The table lists the band gap and interlayer binding energy of 11 sheets that contain sulfur, calculated with PBE+D3(BJ) in VASP 6.6.1.

\begin{tabular}{lrrr}
\hline
crystal & form & band gap (eV) & binding energy of the two layers (J/m²) \\
\hline
GaInS2 & parallel, S over In & 1.5 & 0.29 \\
InS & turned 180°, S over a hollow & 1.4 & 0.29 \\
GaInSeS & parallel, S over a hollow & 1.2 & 0.29 \\
ZrS2 & turned 180°, S over S & 0.9 & 0.27 \\
SiSeS & turned 180°, Se over Si & 0.4 & 0.34 \\
WTeS & parallel, S over W & 0.2 & 0.60 \\
TiS2 & parallel, S over Ti & 0.0 & 0.42 \\
TaSeS & parallel, Se over Ta & 0.0 & 0.54 \\
MoTeS & parallel, Te over S & 0.0 & 0.37 \\
Ta2SiS2 & parallel, S over Si & 0.0 & 0.56 \\
VS2 & turned 180°, S over S & 0.0 & 0.38 \\
\hline
\end{tabular}

A mean band gap of 1.4 eV is found for the 3 crystals that contain indium. The other crystals average 0.2 eV. Ranked by interlayer binding energy, the crystals largely fall in the reverse order in band gap, but the match is not exact. The tendency does not hold for WTeS and TiS2. Although WTeS has a higher interlayer binding energy (0.60 J/m² against 0.42 J/m²), its band gap is larger (0.2 eV against 0.0 eV).